Change in volume per atom and distance to the site's neighbours for a set of bismuth-doped crystals

Calculations with MACE-MPA-0 in MACE provided the change in volume per atom and distance to the site's neighbours of 8 bismuth-doped crystals, which are summarized in the table below.

```
crystal   crystal structure                                                             defect  change in volume (%)  mean distance to neighbours (Å)
Zn2TeSe               P-4m2                                         Bi-doped, cell of 32 atoms                 0.278                             2.64
ZnHg2Te3                 Cm                                         Bi-doped, cell of 24 atoms                 0.394                             2.83
La2Sb                I4/mmm                                         Bi-doped, cell of 30 atoms                 0.497                             3.43
SiGe3                  P3m1                                         Bi-doped, cell of 48 atoms                 1.285                             2.68
FeS2                   Pnnm  Bi-doped, +2% biaxial strain in the (001) plane, cell of 24 atoms                 1.683                             2.45
GeSn3O8                Pmmm                                         Bi-doped, cell of 24 atoms                 3.515                             2.20
VO2                P4_2/mnm                                         Bi-doped, cell of 24 atoms                 5.919                             2.21
GeO2                   Pbcn                                         Bi-doped, cell of 24 atoms                 6.684                             2.14
```

There is a general tendency for the distance to the site's neighbours to be smaller in crystals whose change in volume per atom is larger. Against this trend, Bi-doped La2Sb has a larger change in volume per atom than Bi-doped Zn2TeSe (0.497 % versus 0.278 %), and still the distance to the site's neighbours of Bi-doped La2Sb is larger: 3.43 Å against 2.64 Å. Among these crystals, Bi-doped La2Sb has the largest distance to the site's neighbours (3.43 Å), while Bi-doped GeO2 has the smallest (2.14 Å). Averaged over the 3 crystals that contain oxygen, the distance to the site's neighbours is 2.18 Å. For the remaining crystals the average is 2.81 Å.